# Crystals that contain magnesium: band gap and isotopically pure lattice thermal conductivity at 300 K

This page collects calculated band gap and isotopically pure lattice thermal conductivity at 300 K for 11 crystals that contain magnesium. The calculations used PBEsol in VASP 6.6.1.

| crystal | band gap (eV) | lattice thermal conductivity at 300 K, single isotopes (W/(m K)) |
|---|---|---|
| MgO (rock salt) | 4.650 | 64 |
| Mg3NF3 (Pm-3m) | 3.713 | 18 |
| Ca2MgS3 (P-3m1) | 2.328 | 11 |
| MgZnO2 (Pmmn) | 2.318 | 12 |
| Mg8Se5S3 (I4/mmm) | 1.951 | 6 |
| Mg2ZnCdO4 (R-3m) | 1.751 | 7 |
| Mg3Cd2O5 (R-3m) | 1.734 | 8 |
| MgCd2S3 (I-4m2) | 1.641 | 9 |
| MgZn3Te4 (P-43m) | 1.326 | 11 |
| KMgAs (P4/nmm) | 1.203 | 4 |
| MgPb2TeSe2 (I4/mmm) | 0.300 | 2 |

The isotopically pure lattice thermal conductivity at 300 K ranges from 2 W/(m K) for MgPb2TeSe2 to 64 W/(m K) for MgO. On the whole, the isotopically pure lattice thermal conductivity at 300 K is higher in crystals whose band gap is larger.

Mg8Se5S3 breaks the pattern when set beside MgZn3Te4. Its band gap is larger (1.951 eV against 1.326 eV). Its isotopically pure lattice thermal conductivity at 300 K, however, is lower (6 W/(m K) against 11 W/(m K)). Another exception is Mg2ZnCdO4 compared with MgCd2S3. The larger band gap belongs to Mg2ZnCdO4, with 1.751 eV versus 1.641 eV for MgCd2S3. The isotopically pure lattice thermal conductivity at 300 K of Mg2ZnCdO4 is still lower, at 7 W/(m K) versus 9 W/(m K) for MgCd2S3.

With PBEsol, calculated band gaps usually come out below the measured values.